## Calculated mean nearest-neighbour distance and density for crystals that contain hafnium

The table lists 10 crystals that contain hafnium together with their mean nearest-neighbour distance and density, as calculated with PBE in VASP. The mean atomic mass is given by the formula of each crystal and is not an output of the calculations. Keep in mind that these results say nothing about whether every crystal here can actually be made. Some exist only on paper.

| crystal | mean nearest-neighbour distance (Å) | density (g/cm³) | mean atomic mass (u) |
|---|---|---|---|
| Zr3HfO8 (Cmmm) | 2.105 | 6.18 | 48.3 |
| HfTaIn2Si2 (P-3m1) | 2.742 | 9.57 | 107.5 |
| ZrHf2CN2 (Imm2) | 2.273 | 11.14 | 81.4 |
| HfPbSb2S2 (P4mm) | 2.718 | 7.72 | 115.6 |
| Hf2VWSi4 (Pmmm) | 2.571 | 9.35 | 88.0 |
| Hf6CN5 (P-3m1) | 2.268 | 13.50 | 96.1 |
| CaHfTiPbO6 (P-42c) | 2.114 | 7.38 | 57.0 |
| Hf4C2N (I-4m2) | 2.261 | 12.79 | 107.4 |
| HfNiPtSi2 (I-4m2) | 2.444 | 10.89 | 97.7 |
| HfV2WO8 (Pmmm) | 1.981 | 7.26 | 49.4 |

Of the crystals in the table, HfTaIn2Si2 has the largest mean nearest-neighbour distance, at 2.742 Å, and HfV2WO8 the smallest, at 1.981 Å. As a rough rule here, the higher the mean atomic mass, the larger the mean nearest-neighbour distance. The trend does not hold for Hf4C2N compared with Hf2VWSi4. With 107.4 u against 88.0 u, Hf4C2N has the higher mean atomic mass, but its mean nearest-neighbour distance of 2.261 Å is smaller than that of Hf2VWSi4, which is 2.571 Å.